# Calculated formation energy, Young's modulus, elastic constant C11 and elastic constant C44 of crystals with the zinc-blende structure

The table lists 6 crystals with the zinc-blende structure with their formation energy, Young's modulus, elastic constant C11 and elastic constant C44, calculated with PW91 in GPAW 26.7.0.

| crystal | formation energy (eV/atom) | Young's modulus (GPa) | C11 (GPa) | C44 (GPa) |
|---|---|---|---|---|
| InSb | -0.138 | 51.23 | 55.62 | 26.3 |
| ZnSe | -0.729 | 71.79 | 81.21 | 37.8 |
| GaSb | -0.177 | 71.87 | 73.79 | 36.2 |
| AlSb | -0.216 | 73.73 | 77.44 | 37.1 |
| AlAs | -0.529 | 100.48 | 104.77 | 51.5 |
| GaP | -0.422 | 122.86 | 125.89 | 62.5 |

Of all entries, the formation energy is highest for InSb, at -0.138 eV/atom, and lowest for ZnSe, at -0.729 eV/atom. The elastic constant C44 and the formation energy tend to move in opposite directions. GaP and ZnSe run against this. GaP has the higher elastic constant C44 (62.5 GPa against 37.8 GPa), but its formation energy, -0.422 eV/atom, is higher than the -0.729 eV/atom of ZnSe. A clear difference in the formation energy (-0.729 eV/atom against -0.216 eV/atom) is found between ZnSe and AlSb, despite almost equal elastic constants C44 (37.8 GPa against 37.1 GPa). Averaged over the 3 crystals that contain antimony, the formation energy is -0.177 eV/atom. Over the remaining crystals it is -0.560 eV/atom. The formation energy rises step by step along AlSb -0.216 eV/atom, GaSb -0.177 eV/atom, InSb -0.138 eV/atom, where only one element changes, down its group.